This table lists the density, elastic constant C11, elastic constant C12 and volume per atom of 12 crystals that contain iron. All values were calculated with MACE-MPA-0 in MACE.

```
crystal	structure	density (g/cm³)	C11 (GPa)	C12 (GPa)	volume per atom (Å³)
TaNbGa2Fe4	R-3m	10.005	376.14	152.5	13.2
Fe3Sn	Fm-3m	8.701	190.97	146.0	13.7
FeNi3	Cu3Au type	8.627	307.73	164.3	11.2
Ga2Fe3Mo3C2	P-4m2	8.316	404.10	145.2	12.4
MnFe4CoNi2	P4/mmm	8.194	293.51	27.0	11.5
MnAlFeCo	F-43m	6.997	252.31	142.3	11.7
AlFe3C	Pm-3m	6.526	400.70	122.3	10.5
FeNiO2	P4/mmm	5.937	291.39	140.3	10.2
TiFeP	half-Heusler	5.425	247.99	167.6	13.7
FeRuSi4	R-3m	5.252	170.22	143.6	14.2
NaLiFe2Sb2	P4mm	5.202	46.63	40.9	20.5
FeSi3	Fm-3m	4.750	111.61	168.4	12.2
```

There is no clear link between the volume per atom and the elastic constant C12 here. The elastic constant C12 spans a range from 27.0 GPa for MnFe4CoNi2 to 168.4 GPa for FeSi3. A similar volume per atom does not mean a similar elastic constant C12. MnFe4CoNi2 and MnAlFeCo show this: 11.5 Å³ and 11.7 Å³ for the volume per atom, but 27.0 GPa and 142.3 GPa for the elastic constant C12.